This page collects the calculated gap between filled and empty levels and maximum atomic spin moment of 7 point defects in crystals that contain tungsten, obtained with PBEsol in VASP 6.6.1. The geometries used here were relaxed with PBE beforehand.

\begin{tabular}{lrrrr}
\hline
crystal & crystal structure & defect & gap between filled and empty levels (eV) & max. spin moment of an atom (μB) \\
\hline
Ca2WMoO8 & I-4 & Y-doped, cell of 24 atoms & 0.000 & 0.317 \\
W3MoO12 & P4 & 4.17\% N & 0.000 & 0.406 \\
W2MoSeS5 & – & Br-doped, sheet, cell of 27 atoms & 0.115 & 0.364 \\
WO3 & ReO3 type & H interstitial, cell of 33 atoms & 0.015 & 0.355 \\
Li2TiWO6 & R3 & Li-on-Ti antisite, cell of 40 atoms & 0.208 & 0.594 \\
SrWO4 & I4\_1/a & W vacancy, cell of 23 atoms & 1.495 & 1.267 \\
WSiO4 & I-4m2 & Al-doped, cell of 24 atoms & 0.403 & 0.634 \\
\hline
\end{tabular}

Crystals with a larger maximum atomic spin moment mostly have a larger gap between filled and empty levels as well. W3MoO12 with 4.17% N goes against this: its maximum atomic spin moment is larger than that of the H interstitial in WO3 (0.406 μB against 0.355 μB), yet its gap between filled and empty levels is smaller (0.000 eV against 0.015 eV). The largest maximum atomic spin moment belongs to the W vacancy in SrWO4 at 1.267 μB, the smallest maximum atomic spin moment to Y-doped Ca2WMoO8 at 0.317 μB. Of the crystals, 3 contain molybdenum. Their mean maximum atomic spin moment is 0.362 μB, against 0.712 μB for the others.